Calculated values of elastic constant C11, volume per atom, elastic constant C33 and elastic constant C13 are given below for 16 crystals that contain niobium. All calculations were performed with PET-OMat-S in UPET.

| crystal | structure | C11 (GPa) | volume per atom (Å³) | C33 (GPa) | C13 (GPa) |
|---|---|---|---|---|---|
| Nb2W2C3 | I4/mmm | 596.3 | 12.2 | 566 | 128.1 |
| NbMo5N6 | P-3m1 | 514.0 | 10.2 | 754 | 217.5 |
| Ti2NbCN2 | I4mm | 498.7 | 10.4 | 442 | 133.7 |
| TiTaNb5N7 | I4mm | 471.7 | 10.8 | 517 | 143.2 |
| Ta2Nb2WB5 | R-3m | 449.1 | 12.0 | 415 | 168.8 |
| Nb3WMo2C3 | P3m1 | 431.5 | 13.4 | 418 | 153.7 |
| Nb5C6 | P6_3/mcm | 414.8 | 12.2 | 369 | 168.9 |
| Ti2TaNbCo8 | P3m1 | 342.0 | 12.4 | 325 | 107.6 |
| NbCo6Mo | P4/mmm | 319.1 | 11.8 | 321 | 161.5 |
| Nb2W2Mo3 | R3m | 294.9 | 17.1 | 356 | 169.1 |
| NbCoNiSi2 | I-4m2 | 280.6 | 12.9 | 306 | 143.5 |
| ScNbMnCo | P4mm | 269.5 | 14.9 | 248 | 76.6 |
| Nb2SnC | P6_3/mmc | 260.3 | 16.1 | 246 | 118.8 |
| TaNbGa6 | P4/mmm | 218.2 | 16.1 | 246 | 55.6 |
| NbCu | WC type | 156.5 | 15.6 | 240 | 82.2 |
| Nb2AlAsS4 | P-3m1 | 145.5 | 19.1 | 236 | 39.4 |

The largest volume per atom in the table is found for Nb2AlAsS4 (19.1 Å³), the smallest for NbMo5N6 (10.2 Å³). In general, the elastic constant C11 is lower where the volume per atom is larger.

An exception is seen for Nb2W2C3 and TiTaNb5N7: Nb2W2C3 has the larger volume per atom of the two (12.2 Å³ against 10.8 Å³), yet its elastic constant C11 is higher (596.3 GPa against 471.7 GPa). A second departure is seen between Nb3WMo2C3 and NbCo6Mo. The volume per atom is larger for Nb3WMo2C3 (13.4 Å³) than for NbCo6Mo (11.8 Å³), whereas the elastic constant C11 is higher for Nb3WMo2C3 (431.5 GPa) than for NbCo6Mo (319.1 GPa). Values of elastic constant C11 of 596.3 GPa for Nb2W2C3 and 342.0 GPa for Ti2TaNbCo8 are found, despite nearly equal values of volume per atom of 12.2 Å³ and 12.4 Å³.

Some of these crystals exist only on paper, and whether all of them can be made is not shown by calculations of this kind.